# Table of crystals that contain aluminium with computed band gaps

Here we have 7 crystals that contain aluminium. Their band gaps were computed with MS2, using VASP. The structures used here had already been relaxed with r2SCAN. Unlike the other columns, the mean atomic mass needs no calculation, since the formula fixes it.

```
crystal,structure,mean atomic mass (u),band gap (eV)
KAlMo2O8,P-3m1,32.2,4.144
AlGa2In2P5,Imm2,55.1,1.689
Al2Ga3As5,I-4m2,63.8,1.451
Al2InBP4,P3m1,37.9,0.632
Y6AlGaC2,Fm-3m,65.4,0.000
AlAg,Pm,67.4,0.000
Zr3Al,P6_3/mmc,75.2,0.000
```

On the whole, a crystal with a larger band gap usually has a lower mean atomic mass. The tendency does not hold for AlGa2In2P5 compared with Al2InBP4. Although the band gap of AlGa2In2P5 is larger, at 1.689 eV against 0.632 eV, its mean atomic mass of 55.1 u is higher than the 37.9 u of Al2InBP4.